## The net spin moment per atom and band gap of crystals of four elements

Using VASP 6.6.1 and HSE06, we calculated the net spin moment per atom and band gap for 9 crystals of four elements, and the table shows the results. The atomic positions and cell shapes come from an earlier relaxation with PBE. The average atomic mass comes from the chemical formula rather than from the calculations.

| crystal | net moment per atom (μB) | band gap (eV) | mean atomic mass (u) |
|---|---|---|---|
| AlFePN (P3m1) | 1.17 | 0.00 | 32 |
| SrLiTiH6 (F-43m) | 0.11 | 0.00 | 16 |
| Mn2ZnCdTe4 (Pm) | 1.25 | 1.52 | 100 |
| CaLi3MnN3 (R-3) | 0.00 | 2.71 | 20 |
| LiMnAsO4 (Pnma) | 0.71 | 2.96 | 29 |
| MnFeS2O8 (C2/m) | 0.75 | 4.22 | 25 |
| Y2TiNiO6 (P2_1/c) | 0.20 | 4.22 | 38 |
| LaGdSO2 (P3m1) | 1.40 | 4.24 | 72 |
| MgFeS2O8 (C2/m) | 0.33 | 4.30 | 23 |

There is a clear tendency here for a higher mean atomic mass to come with a larger net spin moment per atom. Y2TiNiO6 and MnFeS2O8 go against this trend. Y2TiNiO6 has the higher mean atomic mass (38 u against 25 u), yet its net spin moment per atom is smaller, at 0.20 μB against 0.75 μB. Of all the crystals here, LaGdSO2 has the largest net spin moment per atom (1.40 μB) and CaLi3MnN3 the smallest (0.00 μB).